We consider here 9 films with (100) faces, whose mean nearest-neighbour distance, electron affinity, minimum direct gap and surface energy were computed with r2SCAN in the unnamed code and are listed in the table that follows.

| crystal | crystal structure | film | mean nearest-neighbour distance (Å) | electron affinity (eV) | minimum direct gap (eV) | surface energy (J/m²) |
|---|---|---|---|---|---|---|
| Na3VO4(100) | I-42m | 5.0 Å | 1.88 | 1.4 | 3.42 | 0.77 |
| TeO2(100) | P4_12_12 | 12.1 Å | 1.87 | 2.6 | 3.45 | 0.46 |
| GeSn4Te5(100) | I4 | 4.9 Å | 2.82 | 3.9 | 0.57 | 0.26 |
| ZrHf3O8(100) | Cmmm | 10.3 Å | 2.02 | 4.1 | 3.15 | 1.33 |
| Cd2SeS(100) | P4/nmm | 4.0 Å | 2.55 | 4.2 | 1.22 | 0.46 |
| CuSbS2(100) | Pnma | 15.0 Å | 2.34 | 4.8 | 0.67 | 0.48 |
| SiGeO4(100) | P2_1 | 13.0 Å | 1.63 | 5.2 | 2.03 | 1.53 |
| GeO2(100) | rutile | 17.7 Å | 1.86 | 6.0 | 2.73 | 1.19 |
| WO3(100) | P4/ncc | 7.9 Å | 1.77 | 6.5 | 2.48 | 0.95 |

No crystal in the table exceeds GeSn4Te5(100) in mean nearest-neighbour distance (2.82 Å), and none falls below SiGeO4(100) (1.63 Å). The surface energy and the mean nearest-neighbour distance broadly move in opposite directions: where the one is higher, the other is usually smaller. Compare ZrHf3O8(100) with TeO2(100): the surface energy is higher for ZrHf3O8(100) (1.33 J/m², against 0.46 J/m²), whereas the mean nearest-neighbour distance is larger (2.02 Å, against 1.87 Å).